# Calculated effective hole mass and band gap for sheets that contain selenium

The table below lists effective hole mass and band gap for 6 sheets that contain selenium. All values were calculated with PBEsol+D3(BJ) in GPAW 26.7.0. The input structures had already been relaxed using r2SCAN+D3(BJ).

```
crystal	form	hole mass (mₑ)	band gap (eV)
GaSe	3 layers	2.5	1.30
AlSe	4 layers	0.9	1.21
InSe	2 layers	2.4	1.01
SnSe2	single layer	0.4	0.78
GaSb3Te2SeS3	single layer	0.7	0.58
SiSeS	2 layers	0.4	0.53
```

Crystals with a larger band gap mostly have a larger effective hole mass as well. An exception: AlSe has a larger band gap than InSe (1.21 eV, 1.01 eV), but a smaller effective hole mass (0.9 mₑ, 2.4 mₑ). GaSe has the largest band gap in the table, at 1.30 eV. SiSeS has the smallest, at 0.53 eV.